# Sheets that contain bismuth: minimum direct gap, electron affinity and ionisation energy

For 8 sheets that contain bismuth, the minimum direct gap, electron affinity and ionisation energy were calculated with r2SCAN+rVV10 in VASP, and the results are collected below. All structures had been relaxed with r2SCAN+D3(BJ) before the properties were calculated with a different method.

| crystal | form | minimum direct gap (eV) | electron affinity (eV) | ionisation energy (eV) |
|---|---|---|---|---|
| Bi2Se3 | single layer | 1.56 | 5.00 | 6.21 |
| Bi2Te3 | single layer | 1.52 | 4.34 | 5.63 |
| Bi2Sb2Te5Se | single layer | 1.16 | 4.44 | 5.36 |
| SrBiS2F | single layer | 1.11 | 4.19 | 5.30 |
| Bi2S3 | 3 layers | 1.04 | 5.29 | 6.33 |
| Bi2Te2S | parallel, Te over S | 0.92 | 4.56 | 5.44 |
| Bi2S2O | 2 layers | 0.91 | 4.23 | 5.12 |
| BiSbTeSe2 | 3 layers | 0.85 | 4.72 | 5.57 |

The ionisation energy ranges from 5.12 eV for Bi2S2O up to 6.33 eV for Bi2S3. Crystals with a higher ionisation energy tend to have a larger electron affinity as well. One exception is Bi2Te3, which has a higher ionisation energy than Bi2Te2S (5.63 eV against 5.44 eV) but a smaller electron affinity (4.34 eV against 4.56 eV).